# Crystals of space group I-4, calculated mean nearest-neighbour distance, formation energy, density and band gap

The table lists 9 crystals of space group I-4 with their mean nearest-neighbour distance, formation energy, density and band gap, calculated with r2SCAN in VASP 6.6.1.

| crystal | mean nearest-neighbour distance (Å) | formation energy (eV/atom) | density (g/cm³) | band gap (eV) |
|---|---|---|---|---|
| LuV2BiO8 | 1.836 | -2.699 | 7.0 | 2.6 |
| CsLiWO4 | 2.003 | -2.433 | 4.4 | 5.3 |
| SiPbO4 | 1.704 | -1.801 | 4.6 | 2.3 |
| Mg2SiSnAs4 | 2.457 | -0.420 | 4.0 | 1.6 |
| AlInAg2Te4 | 2.699 | -0.408 | 5.6 | 1.1 |
| Ga4SbAs5 | 2.500 | -0.211 | 5.2 | 0.2 |
| BeCdSnPbAs4 | 2.421 | -0.153 | 6.0 | 0.0 |
| ZnCdPb2As4 | 2.559 | -0.096 | 6.5 | 0.0 |
| Si4Ge5Sn | 2.423 | 0.033 | 4.4 | 0.8 |

A mean band gap of 3.4 eV is found for the 3 crystals that contain oxygen, against 0.6 eV for the rest. A higher formation energy tends to go with a smaller band gap, though not in every case. Si4Ge5Sn and BeCdSnPbAs4 run against this. Si4Ge5Sn has the higher formation energy (0.033 eV/atom against -0.153 eV/atom), but its band gap, 0.8 eV, is larger than the 0.0 eV of BeCdSnPbAs4.